This table gives the band gap, effective electron mass and volume per atom for 12 crystals of space group Ima2. The values come from calculations with PBE, done in VASP. Measured band gaps are usually larger than those from PBE.

| crystal | band gap (eV) | electron mass (mₑ) | volume per atom (Å³) |
|---|---|---|---|
| CdZnS2 | 1.3 | 0.142 | 23.0 |
| K2NaAlAsP | 1.2 | 0.177 | 26.9 |
| YAlN2 | 1.5 | 0.260 | 14.4 |
| K2Zn3P2Br2 | 2.2 | 0.280 | 28.7 |
| In2TeO | 0.8 | 0.367 | 30.9 |
| B2PN | 0.3 | 0.381 | 8.9 |
| In2Pb2O5 | 1.3 | 0.466 | 16.9 |
| Na3LiBrCl3 | 4.3 | 0.471 | 29.1 |
| BaSrI2O | 3.2 | 0.557 | 35.4 |
| SnSiO4 | 2.4 | 0.731 | 24.0 |
| HfGeO4 | 3.9 | 0.783 | 27.1 |
| HfSiO4 | 4.5 | 0.796 | 25.5 |

The table shows a link between the two properties. A larger band gap mostly comes with a larger effective electron mass. CdZnS2 does not fit the pattern when set beside B2PN. Its band gap is larger (1.3 eV against 0.3 eV). Its effective electron mass is smaller (0.142 mₑ against 0.381 mₑ). The effective electron mass is largest for HfSiO4, with 0.796 mₑ. It is smallest for CdZnS2, with 0.142 mₑ. If only the 6 crystals that contain oxygen are counted, the mean effective electron mass is 0.617 mₑ. The other crystals give a mean of 0.285 mₑ.